**Calculated distance to the site's neighbours, density of states near the Fermi level and change in volume per atom of mercury-doped crystals**

For 15 mercury-doped crystals we compute the distance to the site's neighbours, density of states near the Fermi level and change in volume per atom with r2SCAN, using VASP 6.6.1, and collect the results in the table below.

| crystal | crystal structure | defect | mean distance to neighbours (Å) | DOS within 0.4 eV of the Fermi level (states/eV per atom) | change in volume (%) |
|---|---|---|---|---|---|
| Nb3In | Pm-3n | Hg-doped, cell of 32 atoms | 2.97 | 1.234 | −0.2 |
| In2Au | antifluorite | Hg-doped, cell of 24 atoms | 2.91 | 0.314 | 0.3 |
| Ti2NbAl9 | C2/m | Hg-doped, cell of 24 atoms | 2.88 | 0.388 | 1.9 |
| InAuSb2 | P3m1 | Hg-doped, cell of 36 atoms | 2.87 | 0.547 | 1.1 |
| NbAl10W | P312 | Hg-doped, cell of 48 atoms | 2.87 | 0.370 | 1.2 |
| Sr2InPd2 | C2/c | Hg-doped, cell of 30 atoms | 2.86 | 0.434 | −0.3 |
| Al3Ru2 | I4/mmm | Hg-doped, cell of 25 atoms | 2.85 | 0.280 | 2.3 |
| TiAl2 | I4_1/amd | Hg-doped, cell of 24 atoms | 2.85 | 0.426 | 1.4 |
| Cu3PTe4 | I-42m | Hg-doped, cell of 32 atoms | 2.83 | 0.262 | 2.7 |
| NbAlRu2 | Heusler | Hg-doped, cell of 32 atoms | 2.76 | 0.236 | 1.3 |
| Al4NiCu | P3m1 | Hg-doped, cell of 24 atoms | 2.70 | 0.351 | 2.1 |
| Al2Pt | antifluorite | Hg-doped, cell of 24 atoms | 2.69 | 0.366 | 2.0 |
| Li8AlGa3Rh4 | P-43m | Hg-doped, cell of 32 atoms | 2.69 | 0.312 | 2.1 |
| MgAlB4 | Immm | Hg-doped, cell of 24 atoms | 2.56 | 0.158 | 5.4 |
| CdO | rock salt | Hg-doped, cell of 32 atoms | 2.42 | 0.156 | 0.7 |

Hg-doped Nb3In shows the largest distance to the site's neighbours in the table (2.97 Å), while Hg-doped CdO shows the smallest (2.42 Å). On the whole, the density of states near the Fermi level grows with the distance to the site's neighbours, although the trend admits exceptions. Hg-doped In2Au and Hg-doped TiAl2 depart from the trend. With a distance to the site's neighbours of 2.91 Å, Hg-doped In2Au exceeds Hg-doped TiAl2 (2.85 Å), yet the density of states near the Fermi level of Hg-doped In2Au, 0.314 states/eV per atom, is lower than that of Hg-doped TiAl2, 0.426 states/eV per atom. Likewise, Hg-doped Al3Ru2 reaches a larger distance to the site's neighbours than Hg-doped Al2Pt (2.85 Å versus 2.69 Å) and still has a lower density of states near the Fermi level, with 0.280 states/eV per atom against 0.366 states/eV per atom. A mean distance to the site's neighbours of 2.90 Å characterizes the 4 crystals that contain indium, compared with 2.74 Å for the others.